# Shear modulus, Poisson's ratio and density of crystals that contain oxygen

This table holds calculated shear modulus, Poisson's ratio and density for 9 crystals that contain oxygen. The method was rigid-ion Morse, and the program LAMMPS.

| crystal | shear modulus (GPa) | Poisson's ratio | density (g/cm³) |
|---|---|---|---|
| BaGe2O5 (P-1) | 62.00 | 0.24 | 6.0 |
| SnSiO4 (Pnc2) | 106.61 | 0.25 | 5.5 |
| SrZrO3 (P4/mbm) | 98.90 | 0.25 | 5.3 |
| Sr6ZrO8 (Fm-3m) | 40.38 | 0.26 | 4.7 |
| CrFeO3 (R3c) | 114.26 | 0.29 | 5.4 |
| MgTiSnO5 (Cmc2_1) | 74.23 | 0.30 | 4.6 |
| ZnAl2O4 (spinel) | 87.28 | 0.33 | 4.7 |
| TiO2 (Fd-3m) | 25.01 | 0.38 | 1.9 |
| SiO2 (P6_222) | 20.33 | 0.43 | 2.4 |

The data indicate that a lower density is usually found alongside a higher Poisson's ratio. Against the tendency, CrFeO3 shows a higher Poisson's ratio than SrZrO3 (0.29 against 0.25) together with a higher density (5.4 g/cm³ against 5.3 g/cm³). Of all entries, SiO2 has the highest Poisson's ratio (0.43) and BaGe2O5 the lowest (0.24).